Below are 6 crystals of space group I4/mmm that contain palladium. For each, the basal-plane product of resistivity and mean free path, shear modulus and basal-plane Drude plasma energy were calculated with PBEsol, using VASP.

| crystal | basal-plane product of resistivity and mean free path (×10⁻¹⁶ Ω m²) | shear modulus (GPa) | basal-plane Drude plasma energy (eV) |
|---|---|---|---|
| V3Pd2 | 7.68 | 62 | 5.0 |
| Ta3Pd2 | 7.68 | 67 | 5.7 |
| InCuPd2 | 14.21 | 53 | 6.0 |
| NbPd3 | 11.54 | 96 | 4.8 |
| CaPd2P2 | 15.99 | 53 | 4.4 |
| Hf2Pd | 12.08 | 62 | 4.8 |

Crystals with a higher shear modulus tend to have a smaller basal-plane product of resistivity and mean free path. The rule is not strict. Not every pair follows this. NbPd3 has a shear modulus of 96 GPa, and V3Pd2 one of 62 GPa. The basal-plane product of resistivity and mean free path of NbPd3 is larger, however, at 11.54 ×10⁻¹⁶ Ω m² compared with 7.68 ×10⁻¹⁶ Ω m².